Results for films that contain selenium: minimum direct gap, electron affinity and ionisation energy

For 8 films that contain selenium, the minimum direct gap, electron affinity and ionisation energy were calculated with HISS+SOC, using the unnamed code, and are collected in the following table. The calculations were done on structures that had previously been relaxed with HSE06.

\begin{tabular}{lrrrrr}
\hline
crystal & crystal structure & film & minimum direct gap (eV) & electron affinity (eV) & ionisation energy (eV) \\
\hline
Mg2ZnSe2S(100) & Cmc2\_1 & 12.3 Å & 4.009 & 3.00 & 7.01 \\
Zn4CdTeSe4(11-20) & R3m & 6.1 Å & 2.843 & 3.40 & 6.24 \\
GaCdSbSe(11-20) & R3m & 15.1 Å & 1.623 & 3.78 & 5.40 \\
Bi2SeO6(110) & Ccce & 5.3 Å & 4.590 & 3.10 & 7.69 \\
Ag2SnSeS2(100) & Cmc2\_1 & 12.2 Å & 2.274 & 4.03 & 6.30 \\
Ag2SnTe2Se(010) & Cmc2\_1 & 6.7 Å & 1.797 & 4.13 & 5.88 \\
ScInSe2(11-20) & R3m & 3.8 Å & 2.928 & 3.22 & 6.14 \\
SrAgBiSe3(010) & P2\_1/m & 10.4 Å & 1.904 & 4.13 & 6.02 \\
\hline
\end{tabular}

A tendency can be seen for the ionisation energy to be higher where the minimum direct gap is larger. An exception is seen with ScInSe2(11-20) and Ag2SnSeS2(100): ScInSe2(11-20) has the larger minimum direct gap (2.928 eV against 2.274 eV), yet its ionisation energy (6.14 eV) is lower than that of Ag2SnSeS2(100) (6.30 eV). The largest minimum direct gap in the table is found for Bi2SeO6(110) (4.590 eV), and the smallest for GaCdSbSe(11-20) (1.623 eV). The mean minimum direct gap is 1.992 eV among the 3 crystals that contain silver and 3.199 eV among the others.